## Young's modulus and mean nearest-neighbour distance computed for a set of crystals that contain sulfur

Each of the 10 crystals that contain sulfur in the table was calculated with PET-OMAD-S in UPET, and the table gives the resulting Young's modulus and mean nearest-neighbour distance.

\begin{tabular}{lrrr}
\hline
crystal & structure & Young's modulus (GPa) & mean nearest-neighbour distance (Å) \\
\hline
Pt2TeS & Fmmm & 54 & 2.4314 \\
Zn2CdHg5Se4S4 & Amm2 & 46 & 2.4709 \\
MgSc2S4 & spinel & 61 & 2.4734 \\
CdHgS2 & Cm & 41 & 2.5291 \\
Cd6TeSe3S2 & Cm & 41 & 2.5838 \\
Ge5Sn2S7 & C2/m & 73 & 2.6144 \\
Hg5Se4S & R3m & 37 & 2.6197 \\
Sn2Pb2Se3S & I4/mmm & 60 & 2.9590 \\
Pb4Se3S & Pmmm & 59 & 3.0075 \\
Rb2S & antifluorite & 20 & 3.3225 \\
\hline
\end{tabular}

No clear connection between mean nearest-neighbour distance and Young's modulus can be seen among these crystals. Among these crystals, Rb2S has the largest mean nearest-neighbour distance, 3.3225 Å, and Pt2TeS has the smallest, 2.4314 Å.